### Gap between filled and empty levels and maximum atomic spin moment of point defects in crystals that contain silicon

For 10 point defects in crystals that contain silicon I calculated the gap between filled and empty levels and maximum atomic spin moment with DD-RSH-CAM, running the calculations in the unnamed code. The table lists the results. I took the crystal structures as relaxed with r2SCAN and did not relax them again.

| crystal | crystal structure | defect | gap between filled and empty levels (eV) | max. spin moment of an atom (μB) |
|---|---|---|---|---|
| Ni2SiO4 | spinel | Cr-doped, cell of 28 atoms | 4.26 | 1.87 |
| ZnSiN2 | Pna2_1 | In-doped, cell of 32 atoms | 0.92 | 0.38 |
| HfSiO4 | I4_1/amd | Zn-doped, cell of 48 atoms | 2.37 | 0.43 |
| ZrSiO4 | I4_1/amd | Ga-doped, cell of 36 atoms | 0.00 | 0.16 |
| Y2Si2O7 | C2/m | Sr-doped, cell of 33 atoms | 1.58 | 0.37 |
| CdSiAs2 | I-42d | Ge-doped, cell of 32 atoms | 0.39 | 0.21 |
| SrSiO3 | C2/c | Sb-doped, cell of 30 atoms | 4.66 | 0.33 |
| BeSiN2 | Pna2_1 | In-doped, cell of 32 atoms | 1.42 | 0.45 |
| SiO2 | I-42d | Bi-doped, cell of 48 atoms | 4.81 | 0.21 |
| SiC | R3m | 14.3% Bi | 0.58 | 0.49 |

I could not find a clear link between the gap between filled and empty levels and the maximum atomic spin moment in these data. I split the table into the 6 crystals that contain oxygen and the others. The mean gap between filled and empty levels is 2.95 eV for the first group and 0.83 eV for the second.